Minimum direct gaps, computed for crystals that contain oxygen

This table covers 11 crystals that contain oxygen. Their minimum direct gaps were calculated with PBE0@PBE using GPAW. The geometries used here come from an earlier relaxation with PBEsol. The mean atomic mass is not a calculated result. It follows from the chemical formula.

| crystal | mean atomic mass (u) | minimum direct gap (eV) |
|---|---|---|
| CaPbC2O6 (R-3) | 37 | 6.68 |
| WGe3Pb3O12 (R3) | 64 | 5.80 |
| CaZnO2 (P3m1) | 34 | 4.80 |
| NaCNO (R3m) | 16 | 6.82 |
| SiO2 (I-42d) | 20 | 8.39 |
| YBi2ClO4 (P4/mmm) | 76 | 3.44 |
| SnO2 (Pbcn) | 50 | 3.71 |
| SnO2 (Pa-3) | 50 | 3.19 |
| Hf2GePbO6 (P4/mmm) | 73 | 3.87 |
| Mg3ZnO4 (C2/m) | 25 | 6.24 |
| La3AlO6 (P3m1) | 54 | 5.03 |

Of the crystals listed, SiO2 has the largest minimum direct gap, 8.39 eV, and SnO2 (Pa-3) the smallest, 3.19 eV. In most cases, a crystal whose minimum direct gap is larger has a lower mean atomic mass. Hf2GePbO6 runs against this tendency: its minimum direct gap of 3.87 eV is larger than that of SnO2 (Pa-3) (3.19 eV), yet its mean atomic mass, 73 u, is higher than the 50 u of SnO2 (Pa-3). Likewise, WGe3Pb3O12 has a larger minimum direct gap than SnO2 (Pbcn) (5.80 eV compared with 3.71 eV), while its mean atomic mass is higher, at 64 u against 50 u.